For this report I calculated the Poisson's ratio, transverse speed of sound and Young's modulus of 15 crystals of space group C2 with PET-MAD-S 1.6+D3(BJ), using UPET, and the results are collected in the table.

```
crystal       Poisson's ratio  transverse speed of sound (km/s)  Young's modulus (GPa)
In2Ag2TeSe3              0.39                              1.38                  30.95
Sc2In2Sb3F3              0.39                              1.41                  27.22
Hf3Ge3N8                 0.38                              2.18                 109.85
Mg2CdHg3Te6              0.38                              1.30                  28.88
Mg2Cd3HgTe6              0.37                              1.44                  31.10
Al2Ag2TeSe3              0.36                              1.79                  44.35
Zn2Cd4TeS5               0.36                              1.98                  52.50
Ga2Cu2SeS3               0.32                              2.57                  84.13
Sc2In2N3F3               0.31                              3.16                 135.31
Si3Ge3N8                 0.27                              5.27                 338.31
Ga2In2SbAs2P             0.27                              2.45                  82.55
AlGa3In2P6               0.27                              3.18                 106.82
Ga3In2As5                0.26                              2.51                  87.28
V2AuSbO7                 0.23                              2.04                  57.90
YSc4Al4GaN10             0.21                              5.68                 374.91
```

There is a rough trend in the table. The crystals with a higher Young's modulus usually also have a higher transverse speed of sound. I noticed at least one case that does not fit. With 109.85 GPa, the Young's modulus of Hf3Ge3N8 is higher than the 84.13 GPa of Ga2Cu2SeS3, but the transverse speed of sound of Hf3Ge3N8 is lower, at 2.18 km/s against 2.57 km/s. At the top of the range for Young's modulus is YSc4Al4GaN10 with 374.91 GPa, and at the bottom is Sc2In2Sb3F3 with 27.22 GPa. Not all of these crystals are necessarily possible to make, and calculations like mine cannot show which are. Some exist only on paper.